Computed formation energy and volume per atom of some crystals that contain zinc

The table collects calculated formation energy and volume per atom for 7 crystals that contain zinc. The method was PBE, and the program SIESTA.

| crystal | formation energy (eV/atom) | volume per atom (Å³) |
|---|---|---|
| Mg2Zn3O5 (Imm2) | -1.954 | 12.4 |
| ScZnInO4 (R3m) | -2.157 | 13.2 |
| ZnO (P4_2/mmc) | -1.282 | 12.2 |
| ZnSnO2 (C2/m) | -1.096 | 13.7 |
| ZnCr4FeS8 (F-43m) | -0.758 | 18.1 |
| Zn5SeS4 (Imm2) | -0.790 | 21.2 |
| Cu2ZnSnS4 (Pmn2_1) | -0.500 | 20.6 |

Crystals with a higher formation energy mostly have a larger volume per atom as well. The tendency has exceptions. One is ZnO, which has a higher formation energy than ScZnInO4 (-1.282 eV/atom against -2.157 eV/atom) but a volume per atom of 12.2 Å³, smaller than the 13.2 Å³ of ScZnInO4. Looking down the column for formation energy, we find the highest value for Cu2ZnSnS4 (-0.500 eV/atom) and the lowest for ScZnInO4 (-2.157 eV/atom). If we separate the 3 crystals that contain sulfur from the rest, we find a mean formation energy of -0.683 eV/atom for them and of -1.622 eV/atom for the others.